**Results: minimum direct gap and mean nearest-neighbour distance of films with (001) faces**

The values of minimum direct gap and mean nearest-neighbour distance shown here for 13 films with (001) faces come from PBE calculations carried out in Quantum ESPRESSO.

| crystal | crystal structure | film | minimum direct gap (eV) | mean nearest-neighbour distance (Å) |
|---|---|---|---|---|
| Sc2AlN3(001) | I4/mmm | 19.6 Å | 0.2 | 2.0838 |
| SnO2(001) | rutile | 6.5 Å | 0.7 | 2.0044 |
| SnS2(001) | Fd-3m | 5.3 Å | 1.2 | 2.4979 |
| Hf2S3O(001) | P2_1 | 6.6 Å | 1.7 | 2.2118 |
| ZrTiO4(001) | P2/c | 10.3 Å | 2.3 | 1.9355 |
| SrS(001) | – | 12 Å, Sr at the surface | 2.6 | 2.9866 |
| Si2SO3(001) | – | 7 Å, S at the surface | 2.9 | 1.6752 |
| Ba2HfO4(001) | I4/mmm | 20.4 Å | 2.9 | 2.2725 |
| SnF2(001) | P4_12_12 | 6.3 Å | 3.1 | 2.2055 |
| LuNbO4(001) | P2/c | 7.8 Å | 3.4 | 1.9350 |
| Sr2ZrHfO6(001) | P2_1/c | 11.7 Å | 3.6 | 2.1207 |
| HfO2(001) | I4_1/amd | 10.6 Å | 3.8 | 2.0679 |
| RbF(001) | rock salt | 17.2 Å | 4.9 | 2.8381 |

The table shows no clear relationship between the mean nearest-neighbour distance and the minimum direct gap. Of all the entries, SrS(001) comes out with the largest mean nearest-neighbour distance (2.9866 Å) and Si2SO3(001) with the smallest mean nearest-neighbour distance (1.6752 Å). Sc2AlN3(001) and Sr2ZrHfO6(001) have almost the same mean nearest-neighbour distance (2.0838 Å and 2.1207 Å), but their minimum direct gap differs clearly: 0.2 eV against 3.6 eV.